Table of maximum shift of a host atom, outward shift of the neighbours and defect formation energy for nickel vacancies

The table below lists the maximum shift of a host atom, outward shift of the neighbours and defect formation energy of 7 nickel vacancies, all calculated with PBEsol in VASP.

<table>
<tr><th>crystal</th><th>crystal structure</th><th>defect</th><th>max. shift of a host atom (Å)</th><th>mean outward shift of neighbours (Å)</th><th>defect formation energy (eV)</th></tr>
<tr><td>ZrNi2</td><td>cubic Laves</td><td>Ni vacancy, cell of 23 atoms</td><td>0.0</td><td>-0.03</td><td>2.572</td></tr>
<tr><td>ZrZnNi4</td><td>F-43m</td><td>Ni vacancy, cell of 23 atoms</td><td>0.1</td><td>-0.06</td><td>1.660</td></tr>
<tr><td>TiAl2CoNi2</td><td>Amm2</td><td>Ni vacancy (next to 6 Al, 2 Co, 4 Ni and 2 Ti), cell of 23 atoms</td><td>0.1</td><td>-0.01</td><td>1.299</td></tr>
<tr><td>Al3Ni2</td><td>P-3m1</td><td>Ni vacancy, cell of 29 atoms</td><td>0.1</td><td>0.00</td><td>0.515</td></tr>
<tr><td>Fe3Ni</td><td>Fm-3m</td><td>Ni vacancy, cell of 31 atoms</td><td>0.1</td><td>-0.10</td><td>2.102</td></tr>
<tr><td>ScNiSb</td><td>half-Heusler</td><td>Ni vacancy, cell of 23 atoms</td><td>0.1</td><td>-0.04</td><td>1.220</td></tr>
<tr><td>CoNiPtSi6</td><td>P3m1</td><td>Ni vacancy, cell of 35 atoms</td><td>0.2</td><td>-0.10</td><td>2.828</td></tr>
</table>

The outward shift of the neighbours and the defect formation energy broadly run against each other here. Where the outward shift of the neighbours is larger, the defect formation energy is mostly lower. The tendency does not hold for the Ni vacancy in ZrNi2 and the Ni vacancy in ZrZnNi4. The outward shift of the neighbours of the Ni vacancy in ZrNi2 is larger, -0.03 Å compared with -0.06 Å, but its defect formation energy, 2.572 eV, is higher than that of the Ni vacancy in ZrZnNi4, 1.660 eV.